In this section I turn to 9 crystals that contain rhodium. Their net spin moment per atom and density of states near the Fermi level, as listed below, come from calculations with WC that I carried out in SIESTA. I did not relax the structures with the method used for the properties but beforehand, with PBEsol.

| crystal | structure | net moment per atom (μB) | DOS within 0.2 eV of the Fermi level (states/eV per atom) |
|---|---|---|---|
| Co2RhW | P4/mmm | 0.1 | 0.761 |
| FeRhGe | P-62m | 1.0 | 0.692 |
| LuMnRh2 | Heusler | 1.1 | 0.465 |
| CoRh | NiAs type | 1.1 | 1.457 |
| MnRh2Ge | Heusler | 1.2 | 0.499 |
| MnRh2Sn | Heusler | 1.2 | 0.481 |
| TiMnRh2 | Heusler | 1.2 | 0.316 |
| MnRhGe | P-62m | 1.3 | 0.485 |
| Co3Rh | P-6m2 | 1.4 | 1.063 |

The net spin moment per atom gives little indication of the density of states near the Fermi level here. The two do not appear to be related in any clear way. The density of states near the Fermi level ranges from 0.316 states/eV per atom for TiMnRh2 to 1.457 states/eV per atom for CoRh. Among the crystals that contain cobalt, of which there are 3, the density of states near the Fermi level averages 1.094 states/eV per atom, while among the rest it averages 0.490 states/eV per atom.